**Calculated change in volume per atom, distance to the site's neighbours and gap between filled and empty levels for calcium-doped crystals that contain sulfur**

The table lists change in volume per atom, distance to the site's neighbours and gap between filled and empty levels for 9 calcium-doped crystals that contain sulfur, calculated at the PBEsol level with the unnamed code.

```
crystal    crystal structure                      defect  change in volume (%)  mean distance to neighbours (Å)  gap between filled and empty levels (eV)
Mg2AlAgS4              I-42m  Ca-doped, cell of 64 atoms                  0.93                            2.647                                       2.3
Sr2GeS4               P2_1/m  Ca-doped, cell of 28 atoms                 -0.95                            2.946                                       2.1
ZnS                   P6_3mc  Ca-doped, cell of 32 atoms                  2.96                            2.587                                       2.1
PbS                rock salt  Ca-doped, cell of 54 atoms                 -0.35                            2.862                                       0.3
CdS                rock salt  Ca-doped, cell of 32 atoms                  0.90                            2.773                                       0.1
Cu2ZnSnS4              I-42m  Ca-doped, cell of 32 atoms                  1.13                            2.619                                       0.0
CuInS2                 I-42d  Ca-doped, cell of 32 atoms                  1.00                            2.642                                       0.0
Na2PS3                  C2/m  Ca-doped, cell of 36 atoms                  0.72                            2.832                                       0.0
ScTlS2              P6_3/mmc  Ca-doped, cell of 32 atoms                 -1.34                            2.931                                       0.0
```

Among these crystals, the largest distance to the site's neighbours belongs to Ca-doped Sr2GeS4 and the smallest distance to the site's neighbours to Ca-doped ZnS. A larger distance to the site's neighbours generally goes with a smaller change in volume per atom across these crystals. Compare Ca-doped Sr2GeS4 with Ca-doped ScTlS2: the distance to the site's neighbours is 2.946 Å against 2.931 Å, while the change in volume per atom is -0.95 % against -1.34 %, so the change in volume per atom of Ca-doped Sr2GeS4 is larger despite its larger distance to the site's neighbours.